## Point defects in crystals that contain tin: calculated maximum shift of a host atom, outward shift of the neighbours and defect formation energy

For 17 point defects in crystals that contain tin, the maximum shift of a host atom, outward shift of the neighbours and defect formation energy were calculated with MACE-MPA-0 using MACE, and the results are given below.

| crystal | crystal structure | defect | max. shift of a host atom (Å) | mean outward shift of neighbours (Å) | defect formation energy (eV) |
|---|---|---|---|---|---|
| Si2Ge2Sn | Cm | Si-on-Ge antisite (next to 3 Si and 1 Sn), cell of 30 atoms | 0.045 | -0.04 | 0.042 |
| SnPbSe2 | P4/mmm | Pb-on-Se antisite (next to 4 Pb and 2 Sn), cell of 32 atoms | 0.058 | 0.05 | 2.210 |
| Mg14HfSn | Amm2 | Mg vacancy (site 7 of 7), cell of 31 atoms | 0.080 | -0.01 | 1.007 |
| Si3Ge2SnN8 | Pm | N vacancy (site 8 of 8), cell of 27 atoms | 0.083 | 0.00 | 4.440 |
| Mg2GeSnO6 | R3 | Ge-on-Mg antisite (site 1 of 2), cell of 40 atoms | 0.101 | 0.03 | 4.070 |
| TiPtSn | half-Heusler | Pt vacancy, cell of 23 atoms | 0.193 | -0.10 | 3.536 |
| SiGe2SnO8 | Imm2 | Ge vacancy (site 2 of 2), cell of 35 atoms | 0.216 | 0.09 | 10.493 |
| SiGeSn2O8 | Cmm2 | Si-on-Sn antisite (site 2 of 2), cell of 24 atoms | 0.220 | -0.18 | -1.738 |
| Si5SnC6 | P31m | Si vacancy (site 1 of 2), cell of 35 atoms | 0.258 | 0.17 | 5.844 |
| HfSnO4 | P2_1/m | O vacancy (next to 3 Sn), cell of 23 atoms | 0.266 | 0.06 | 3.418 |
| Si4GeSnN8 | Pm | Sn-on-Si antisite (site 3 of 4), cell of 28 atoms | 0.359 | 0.23 | 3.951 |
| Si4GeSnC4 | R3m | Ge-on-C antisite (site 3 of 4), cell of 30 atoms | 0.453 | 0.45 | 3.024 |
| SnC | P6_3mc | Sn-on-C antisite (site 1 of 3), cell of 36 atoms | 0.486 | 0.43 | 3.346 |
| Si3Sn | P-4m2 | Sn vacancy, cell of 31 atoms | 0.574 | -0.45 | 2.278 |
| Sn3N4 | P31c | Sn vacancy (site 1 of 2), cell of 27 atoms | 0.632 | 0.00 | 7.707 |
| SnPS3 | Pc | S vacancy (site 1 of 6), cell of 39 atoms | 1.051 | -0.17 | 0.960 |
| Sr2TiSnO6 | I4/m | Ti-on-Sr antisite, cell of 30 atoms | 1.325 | -0.10 | 2.087 |

Of all entries, the Ti-on-Sr antisite in Sr2TiSnO6 has the largest maximum shift of a host atom, 1.325 Å, and the Si-on-Ge antisite in Si2Ge2Sn the smallest, 0.045 Å. Across the table, knowing the outward shift of the neighbours of a crystal says little about its maximum shift of a host atom. All defects are neutral. Their energies are given for atoms exchanged with the pure elements.